## Debye temperature, elastic constant C11, mean nearest-neighbour distance and bulk modulus for a set of crystals that contain zinc

Each of the 14 crystals that contain zinc in the table was calculated with MACE-MPA-0 using MACE 0.3.16, and the columns give their Debye temperature, elastic constant C11, mean nearest-neighbour distance and bulk modulus.

\begin{tabular}{lrrrr}
\hline
crystal & elastic Debye temperature (K) & C11 (GPa) & mean nearest-neighbour distance (Å) & bulk modulus (GPa) \\
\hline
ZnCuTe2 (P4/mmm) & 208.2 & 83.86 & 2.8096 & 54.7 \\
MgTaZnRe (F-43m) & 267.8 & 189.25 & 2.7390 & 162.3 \\
Nb6ZnSn (Pm-3) & 323.5 & 194.63 & 2.6678 & 113.6 \\
Zn4Se3S (Pm-3m) & 310.3 & 115.71 & 2.6510 & 73.0 \\
ZnCd3S4 (P-43m) & 229.1 & 66.27 & 2.4518 & 54.1 \\
ZnBePb2As4 (I-42m) & 198.6 & 79.00 & 2.4270 & 59.0 \\
ZnBeCdS3 (P3m1) & 315.8 & 94.55 & 2.2649 & 62.9 \\
MgZn4O5 (R-3m) & 525.3 & 285.66 & 2.1550 & 174.1 \\
Mg4ZnO5 (I4/mmm) & 762.0 & 302.46 & 2.1243 & 153.2 \\
Zn2CdO3 (P3m1) & 314.4 & 147.94 & 2.0442 & 110.4 \\
Zn2SnO4 (spinel) & 409.7 & 189.58 & 2.0378 & 152.6 \\
Mg2ZnCdO4 (P-4m2) & 394.8 & 169.78 & 2.0251 & 104.6 \\
ZnSiN2 (R3m) & 646.9 & 294.42 & 1.7918 & 163.0 \\
ZnSiO3 (R-3c) & 442.1 & 212.52 & 1.7081 & 106.4 \\
\hline
\end{tabular}

As a rule, though not always, a crystal with a higher bulk modulus also has a higher elastic constant C11. The trend does not hold for MgTaZnRe and ZnSiO3. With 162.3 GPa, MgTaZnRe has the higher bulk modulus (against 106.4 GPa for ZnSiO3), but its elastic constant C11 is lower: 189.25 GPa against 212.52 GPa. A further exception is found for MgZn4O5 and Mg4ZnO5. The bulk modulus of MgZn4O5 is higher (174.1 GPa against 153.2 GPa), yet its elastic constant C11 is lower (285.66 GPa against 302.46 GPa).